In this exercise we work with 14 crystals of three elements, whose minimum optical phonon frequency, elastic constant C12 and elastic constant C11 were computed at the rVV10 level in the unnamed code.

| crystal | min. optical phonon at Γ (cm⁻¹) | C12 (GPa) | C11 (GPa) |
|---|---|---|---|
| Ti3WTe8 (P-6m2) | 11.9 | 31 | 88.80 |
| YInP2 (P4/mmm) | 38.3 | 56 | 131.98 |
| TaWTe4 (P-3m1) | 13.1 | 31 | 107.87 |
| Ti2Se2C (I4/mmm) | 128.7 | 69 | 217.29 |
| VSbS4 (P-6m2) | 19.3 | 35 | 118.41 |
| W4Te5S3 (P3m1) | 14.8 | 31 | 156.10 |
| Zr2Te3Se (P-3m1) | 49.6 | 17 | 72.95 |
| CdSnS2 (P4/mmm) | 48.8 | 55 | 98.09 |
| CuGeO2 (P4/nmm) | −117.9 | 85 | 143.13 |
| PtTeO (P3m1) | 95.3 | 83 | 179.40 |
| Sc2Te2Se (R-3m) | 51.3 | 21 | 80.19 |
| Sc2PbTe4 (R-3m) | 38.9 | 20 | 64.53 |
| GeSb2Te4 (R-3m) | −28.8 | 18 | 76.36 |
| Hf3TiTe8 (R-3m) | 19.8 | 17 | 69.22 |

No clear connection between elastic constant C11 and minimum optical phonon frequency can be read from these values. The minimum optical phonon frequency ranges from −117.9 cm⁻¹ for CuGeO2 up to 128.7 cm⁻¹ for Ti2Se2C. In the table, a negative frequency stands for an imaginary one. An imaginary frequency means that the structure is not stable in this form.